# Minimum direct gaps of crystals that contain lithium

We calculated the minimum direct gaps of 17 crystals that contain lithium with HSE06@PBE, running the calculations in GPAW 26.7.0. The table gathers the results. The structures used here were relaxed beforehand with PBEsol, another method. Note the difference in origin: the mean atomic mass follows from the formula, not from the calculations.

```
crystal                     mean atomic mass (u)  minimum direct gap (eV)
BaLiAgGeSe4 (I-4)                           80.1                    1.488
SrLiGaP2 (I-4m2)                            45.2                    1.571
LiPbBr3 (cubic perovskite)                  90.8                    1.934
LiInSe2 (I-42d)                             69.9                    2.482
LiZnP (half-Heusler)                        34.4                    2.629
LiYTe2 (R-3m)                               87.8                    2.986
Li2HgGeO4 (C222_1)                          43.9                    3.018
Sr2LiReO6 (Fm-3m)                           46.4                    3.486
Cs2LiGaH4F2 (C2/m)                          38.5                    3.603
KLiAgI3 (Pmm2)                              89.1                    3.667
LiInCl4 (R-3m)                              43.9                    3.755
LiAgF4 (P2_1/c)                             31.8                    3.758
Li2TeO4 (Cmcm)                              29.4                    3.845
CsLiTa2O6 (Fm-3m)                           59.8                    3.895
Li6ICl5 (Cmmm)                              28.8                    6.710
Li2HClO (Pnma)                              13.3                    6.982
NaLiB2F8 (Amm2)                             17.0                   10.712
```

The largest minimum direct gap belongs to NaLiB2F8 (10.712 eV), the smallest to BaLiAgGeSe4 (1.488 eV). As a rough rule, crystals with a higher mean atomic mass tend to have a smaller minimum direct gap. Not every pair follows this rule. KLiAgI3 has a higher mean atomic mass than SrLiGaP2 (89.1 u against 45.2 u), yet its minimum direct gap is larger: 3.667 eV against 1.571 eV. The 3 crystals that contain fluorine have a mean minimum direct gap of 6.024 eV. For the others the mean is 3.461 eV.